Listed below are 12 point defects in crystals that contain boron together with their outward shift of the neighbours and maximum shift of a host atom, as calculated with PBEsol in Quantum ESPRESSO.

```
crystal,crystal structure,defect,mean outward shift of neighbours (Å),max. shift of a host atom (Å)
BN,–,"B vacancy, sheet, cell of 31 atoms",0.1,0.118
GaBP2,P3m1,"B-on-Ga antisite, cell of 36 atoms",-0.2,0.267
CaB6,Pm-3m,"B vacancy, cell of 55 atoms",0.0,0.073
GaB5As6,Pmm2,"Ga-on-As antisite (site 3 of 4), cell of 24 atoms",0.0,0.065
Al3BAs2P2,P3m1,"As-on-Al antisite (next to 4 As), cell of 32 atoms",0.1,0.121
LaBN2,P-1,"B vacancy (site 1 of 3), cell of 23 atoms",-0.1,0.698
CuBS2,I-42d,"B-on-Cu antisite, cell of 32 atoms",-0.2,0.217
B3PN2,Cm,"P-on-N antisite (site 4 of 4), cell of 36 atoms",0.2,0.284
B3AsP2,Pmm2,"As-on-B antisite (site 3 of 4), cell of 24 atoms",0.3,0.406
In2BP2N,P3m1,"N-on-P antisite (4-fold site), cell of 24 atoms",-0.3,0.350
B2PN,P3m1,"B vacancy (3-fold site), cell of 35 atoms",0.4,0.369
SrB6,Pm-3m,"Sr vacancy, cell of 55 atoms",0.0,0.010
```

Knowing the outward shift of the neighbours of a crystal here tells us little about its maximum shift of a host atom, since the two do not appear to be related in any clear way. A useful split is between the 5 crystals that contain nitrogen and the others. The mean maximum shift of a host atom is 0.364 Å for the former and 0.166 Å for the latter.